Here are the calculated work function, mean nearest-neighbour distance and density of states near the Fermi level for 8 films with (0001) faces, obtained with PBE in ABINIT.

```
crystal      crystal structure                    film  work function (eV)  mean nearest-neighbour distance (Å)  DOS within 0.2 eV of the Fermi level (states/eV per atom)
Ti(0001)                   hcp                   7.0 Å                 4.4                               2.7949                                                      2.164
Rb(0001)                     –  8 Å, Rb at the surface                 2.3                               4.6749                                                      0.773
Cs(0001)                     –  8 Å, Cs at the surface                 2.1                               4.6749                                                      1.246
LiAg2(0001)              P-3m1                  20.5 Å                 4.0                               2.7629                                                      0.287
Na(0001)                     –  8 Å, Na at the surface                 2.7                               3.6141                                                      0.811
Ag(0001)              P6_3/mmc                  11.9 Å                 4.5                               2.9217                                                      0.287
K(0001)                      –   8 Å, K at the surface                 2.5                               4.6749                                                      0.767
Ru(0001)                   hcp                   8.6 Å                 5.0                               2.5971                                                      1.283
```

Sorting by density of states near the Fermi level does not sort the mean nearest-neighbour distance in any recognizable way.